### Calculated formation energy, density, Fermi velocity and volume per atom of crystals that contain gallium

Listed below are the calculated formation energy, density, Fermi velocity and volume per atom of 8 crystals that contain gallium. All values come from LDA calculations carried out in VASP.

| crystal | structure | formation energy (eV/atom) | density (g/cm³) | mean Fermi velocity (×10⁵ m/s) | volume per atom (Å³) |
|---|---|---|---|---|---|
| LiGaAuPt | F-43m | −0.489 | 13.346 | 10.253 | 14.58 |
| LiGaInPt | F-43m | −0.576 | 10.407 | 10.903 | 15.42 |
| ZnGaNiBi | P3m1 | −0.069 | 9.389 | 8.181 | 17.81 |
| GaAlSb2 | R-3m | 0.020 | 6.202 | 9.093 | 22.77 |
| GaCuS2 | P4/mmm | −0.445 | 5.496 | 7.297 | 14.91 |
| GaSi | CsCl type | 0.349 | 5.093 | 14.515 | 15.95 |
| GaSi | I-4m2 | 0.211 | 5.013 | 11.913 | 16.20 |
| GaSi | rock salt | 0.256 | 4.825 | 13.568 | 16.83 |

The highest formation energy in the table belongs to GaSi (CsCl type), at 0.349 eV/atom, and the lowest to LiGaInPt, at −0.576 eV/atom. In most cases, the crystals with a higher formation energy are those with a lower density. An exception is found in LiGaAuPt and LiGaInPt: although the formation energy of LiGaAuPt is higher (−0.489 eV/atom against −0.576 eV/atom), its density is higher than that of LiGaInPt (13.346 g/cm³ against 10.407 g/cm³). Whether all of these crystals can actually be made is not settled by calculations of this kind, and some exist only on paper.